# Mean nearest-neighbour distance and density of states near the Fermi level for a set of crystals of two elements

The table lists the mean nearest-neighbour distance and density of states near the Fermi level of 7 crystals of two elements, calculated with SCAN in GPAW.

```
crystal,mean nearest-neighbour distance (Å),DOS within 0.2 eV of the Fermi level (states/eV per atom)
TiH2 (fluorite),1.9038,0.5
Al2Co (antifluorite),2.4212,0.6
Al3Ni (Pmmm),2.6129,0.4
NbMo (Cmmm),2.7544,0.6
LiAg2 (P-3m1),2.7582,0.3
In2Ag (C2/m),3.0741,0.4
YSb (rock salt),3.0893,0.1
```

NbMo and LiAg2 have nearly the same mean nearest-neighbour distance, 2.7544 Å and 2.7582 Å, but their density of states near the Fermi level differs clearly, 0.6 states/eV per atom against 0.3 states/eV per atom. The density of states near the Fermi level mostly decreases as the mean nearest-neighbour distance increases, so a larger mean nearest-neighbour distance usually means a lower density of states near the Fermi level. The tendency does not hold for NbMo and TiH2. Although NbMo has a larger mean nearest-neighbour distance, 2.7544 Å compared with 1.9038 Å, its density of states near the Fermi level of 0.6 states/eV per atom is higher than the 0.5 states/eV per atom of TiH2.